# Computed lattice parameter a and longitudinal speed of sound of selected crystals with the cubic perovskite structure

This section collects lattice parameter a and longitudinal speed of sound for 9 crystals with the cubic perovskite structure. All values are my own SevenNet-0+D3(BJ) results from SevenNet.

| crystal | a (Å) | longitudinal speed of sound (km/s) |
|---|---|---|
| YAlO3 | 3.6908 | 8.1 |
| BaLiH3 | 3.9474 | 4.7 |
| KTaO3 | 4.0092 | 7.1 |
| BaLiF3 | 4.0193 | 4.8 |
| BaSnO3 | 4.1609 | 6.0 |
| BaLiCl3 | 4.8616 | 4.2 |
| CsSnI3 | 6.1583 | 2.4 |
| CsPbI3 | 6.3015 | 2.3 |
| CsSrI3 | 6.3659 | 2.3 |

Where the longitudinal speed of sound is higher, the lattice parameter a tends to be smaller. BaSnO3 and BaLiH3 go against this: BaSnO3 has the higher longitudinal speed of sound of the two (6.0 km/s against 4.7 km/s), yet its lattice parameter a is larger (4.1609 Å against 3.9474 Å). Mean lattice parameter a: 6.2752 Å for the 3 crystals that contain iodine, 4.1149 Å for the rest.